# Results for crystals of space group Pmm2 that contain oxygen: shear modulus, formation energy and transverse speed of sound

The table below lists the shear modulus, formation energy and transverse speed of sound I have calculated so far for 7 crystals of space group Pmm2 that contain oxygen, using MACE-MPA-0 in MACE.

\begin{tabular}{lrrr}
\hline
crystal & shear modulus (GPa) & formation energy (eV/atom) & transverse speed of sound (km/s) \\
\hline
TiSi2Ge4SnO16 & 131.08 & -2.165 & 4.9 \\
BaSrHf2O6 & 96.88 & -3.525 & 3.5 \\
KLiTa2O6 & 77.96 & -2.814 & 3.5 \\
NaLiTa2O6 & 70.29 & -2.806 & 3.3 \\
RbLiTa2O6 & 75.59 & -2.764 & 3.3 \\
ScCuSO & 46.48 & -1.729 & 3.2 \\
Ba2LaCu2BiO7 & 46.11 & -2.046 & 2.6 \\
\hline
\end{tabular}

As far as I can see, the shear modulus tends to follow the transverse speed of sound: where the transverse speed of sound is higher, the shear modulus is usually higher too. I should add that these calculations say nothing about whether every one of these crystals can be made. Some exist only on paper.